Calculations with r2SCAN in VASP 6.6.1 supplied the band gap, maximum atomic spin moment, density and mean nearest-neighbour distance of the 6 crystals of space group C2/m shown in the table. Such calculations leave open whether each of these crystals can be synthesized. Some of them have been described only theoretically.

```
crystal    band gap (eV)  max. spin moment of an atom (μB)  density (g/cm³)  mean nearest-neighbour distance (Å)
CrCo2Se4           0.000                               3.3             6.54                               2.4192
Sr2ScRuO6          0.658                               2.0             5.43                               2.0819
RbCr5S8            0.806                               3.1             3.75                               2.4459
CaFeClO2           0.821                               4.1             3.32                               2.1655
Ca2YRuO6           0.875                               2.1             4.69                               2.0598
MgVS2              1.202                               2.5             3.43                               2.5509
```

On the whole, the density falls as the band gap rises, though the trend admits exceptions. One departure from the trend concerns Ca2YRuO6 and RbCr5S8. The band gap is 0.875 eV for Ca2YRuO6 and 0.806 eV for RbCr5S8, while the density is 4.69 g/cm³ and 3.75 g/cm³ respectively, so the density of Ca2YRuO6 is higher. The band gap is largest for MgVS2, with 1.202 eV, and smallest for CrCo2Se4, with 0.000 eV.